Calculated minimum direct gap, mean nearest-neighbour distance and surface energy of films with (100) faces

Below are the calculated minimum direct gap, mean nearest-neighbour distance and surface energy of 10 films with (100) faces. All values come from PBEsol calculations in VASP.

```
crystal         crystal structure    film  minimum direct gap (eV)  mean nearest-neighbour distance (Å)  surface energy (J/m²)
TiGeO4(100)                Pmn2_1   5.8 Å                      2.9                               1.8057                  1.284
Te2Se(100)                     C2  10.8 Å                      0.6                               2.6509                  0.223
Ga3SbAs2(100)                  C2   6.2 Å                      0.2                               2.4806                  0.648
GaInSb2(100)               Pmn2_1   4.4 Å                      1.3                               2.6526                  0.381
Cd2TeSe(100)               Pmn2_1   6.7 Å                      1.8                               2.6398                  0.272
Ba2CaB2O6(100)               C2/m   8.4 Å                      3.1                               1.7122                  0.850
GaAl3N4(100)               Pmn2_1   6.3 Å                      2.5                               1.8313                  2.260
K3Na2Cl5(100)                Immm   4.2 Å                      4.8                               2.7741                  0.204
GaIn4P5(100)                 Imm2   8.2 Å                      1.2                               2.4515                  0.692
KCuS2(100)                   Cmcm  13.5 Å                      0.5                               2.4141                  0.209
```

The mean nearest-neighbour distance ranges from 1.7122 Å for Ba2CaB2O6(100) to 2.7741 Å for K3Na2Cl5(100). As a tendency, the surface energy is lower for the crystals with a larger mean nearest-neighbour distance. GaInSb2(100) and KCuS2(100) run against this tendency. The mean nearest-neighbour distance is 2.6526 Å for GaInSb2(100) and 2.4141 Å for KCuS2(100), but the surface energy of GaInSb2(100), 0.381 J/m², is higher than that of KCuS2(100), 0.209 J/m². GaAl3N4(100) is also an exception: its mean nearest-neighbour distance is larger than that of Ba2CaB2O6(100) (1.8313 Å against 1.7122 Å), yet its surface energy is higher (2.260 J/m² against 0.850 J/m²).